# Maximum zone-centre phonon frequency without LO shift and volume per atom of crystals that contain gold

Each row holds one of 12 crystals that contain gold, together with its maximum zone-centre phonon frequency without LO shift and volume per atom. The values come from PET-OMAD-S calculations run in UPET.

| crystal | structure | max. phonon at Γ, no LO shift (cm⁻¹) | volume per atom (Å³) |
|---|---|---|---|
| AuC6 | P6/mmm | 1571.06 | 12.5 |
| Cu2Au | cubic Laves | 350.41 | 13.1 |
| LiAu | CsCl type | 355.37 | 14.3 |
| AuRhGe2 | Pmn2_1 | 245.11 | 16.2 |
| TaAu2 | I4/mmm | 159.32 | 16.9 |
| YAu2 | I4/mmm | 173.65 | 20.1 |
| Au3AsS4 | I-42m | 268.99 | 21.6 |
| In7Au4Pd | P-43m | 160.38 | 22.4 |
| NaAuTe | P4/nmm | 155.38 | 24.4 |
| Ga3In2AuAs6 | P3m1 | 253.62 | 24.7 |
| AuSn8Sb | C222 | 135.09 | 26.6 |
| Cs3AuSe | P6_3/mmc | 148.91 | 52.7 |

Across the table, a smaller volume per atom is mostly found in crystals whose maximum zone-centre phonon frequency without LO shift is higher. For Ga3In2AuAs6 and TaAu2 the tendency is reversed: maximum zone-centre phonon frequency without LO shift 253.62 cm⁻¹ against 159.32 cm⁻¹, volume per atom 24.7 Å³ against 16.9 Å³, so Ga3In2AuAs6 has the higher maximum zone-centre phonon frequency without LO shift but the larger volume per atom. With a maximum zone-centre phonon frequency without LO shift of 268.99 cm⁻¹ against 245.11 cm⁻¹ for AuRhGe2, Au3AsS4 has the higher maximum zone-centre phonon frequency without LO shift of the two. Here too the tendency fails, since the volume per atom of Au3AsS4 (21.6 Å³) is larger than that of AuRhGe2 (16.2 Å³). At the top end of the volume per atom range stands Cs3AuSe with 52.7 Å³. The bottom end is AuC6 with 12.5 Å³.